Results for point defects in crystals that contain vanadium: gap between filled and empty levels and defect formation energy

The table lists gap between filled and empty levels and defect formation energy for 9 point defects in crystals that contain vanadium. We compute all values with PBE in VASP.

```
crystal,crystal structure,defect,gap between filled and empty levels (eV),defect formation energy (eV)
BaNb2V2O11,R-3m,"Li interstitial, cell of 33 atoms",0.00,-0.851
V2Cr2O7,C2/m,"V-on-Cr antisite, cell of 33 atoms",0.09,-0.749
V2ZnO6,C2,"H interstitial, cell of 37 atoms",0.20,-0.153
LiMgVO4,Cmcm,"Mg interstitial, cell of 29 atoms",0.05,0.690
LuVO4,I4_1/a,"H interstitial, cell of 25 atoms",0.08,0.782
VTlC2,R3m,"Tl interstitial, cell of 29 atoms",0.00,1.748
CaV2O6,C2/m,"O vacancy (site 1 of 3), cell of 26 atoms",0.08,4.150
V2Mn2O7,C2/m,"O vacancy (4-fold site), cell of 32 atoms",0.00,4.233
Li2V3MnO8,R3m,"O vacancy (next to 1 Mn and 3 V), cell of 27 atoms",0.13,4.814
```

In this table the gap between filled and empty levels and the defect formation energy show no clear relation. The energies listed are for neutral defects, where atoms move to or from the pure elements.